This entry covers 7 crystals of three elements. Their Fermi velocity and density of states near the Fermi level come from optB88-vdW calculations run in VASP 6.6.1. All calculations start from structures that had already been relaxed with r2SCAN. Unlike the other columns, the mean atomic mass is not computed but simply read off from the formula.

```
crystal,mean Fermi velocity (×10⁵ m/s),mean atomic mass (u),DOS within 0.2 eV of the Fermi level (states/eV per atom)
MoSiC2 (R3m),3.00,37.01,0.39
TaNbSi2 (R-3m),4.89,82.51,0.65
TiCu2W (P4mm),2.17,89.70,1.13
ZrHfN2 (R-3m),8.11,74.43,0.32
TiCo2Ir (P4/mmm),3.04,89.49,1.10
TiNbCu2 (P4mm),3.41,66.97,0.59
TiAlRh2 (P4/mmm),2.99,70.17,0.76
```

Crystals with a higher Fermi velocity mostly have a lower density of states near the Fermi level. TaNbSi2 does not fit this tendency. Its Fermi velocity is higher than that of MoSiC2 (4.89 ×10⁵ m/s against 3.00 ×10⁵ m/s), yet its density of states near the Fermi level is higher (0.65 states/eV per atom against 0.39 states/eV per atom). Splitting the table helps here: 4 crystals contain titanium, with a mean Fermi velocity of 2.90 ×10⁵ m/s, against 5.33 ×10⁵ m/s for the others.